Calculated band gap and electron affinity of films with (001) faces

For 9 films with (001) faces, the table gives the band gap and electron affinity. The calculations used PBEsol as implemented in GPAW.

| crystal | crystal structure | film | band gap (eV) | electron affinity (eV) |
|---|---|---|---|---|
| LiCl(001) | rock salt | 15.4 Å | 5.922 | 1.1 |
| NaAsF6(001) | Fm-3m | 8.1 Å | 5.284 | 4.6 |
| LaNbO4(001) | I4_1/a | 5.8 Å | 4.157 | 2.6 |
| Rb2CaH3Br(001) | – | 15 Å, Br at the surface | 3.391 | 2.4 |
| MgSiO3(001) | C2/m | 5.5 Å | 2.923 | 3.5 |
| TaInO4(001) | – | 8 Å, O at the surface | 2.601 | 4.0 |
| ZrO2(001) | P4_2/mnm | 4.8 Å | 2.500 | 2.2 |
| Na2S(001) | Pnma | 4.2 Å | 1.678 | 1.4 |
| Mg6SiGe2(001) | Immm | 13.5 Å | 0.323 | 3.6 |

NaAsF6(001) has the largest electron affinity, at 4.6 eV, and LiCl(001) the smallest, at 1.1 eV. No clear relation between the electron affinity and the band gap is apparent in these data.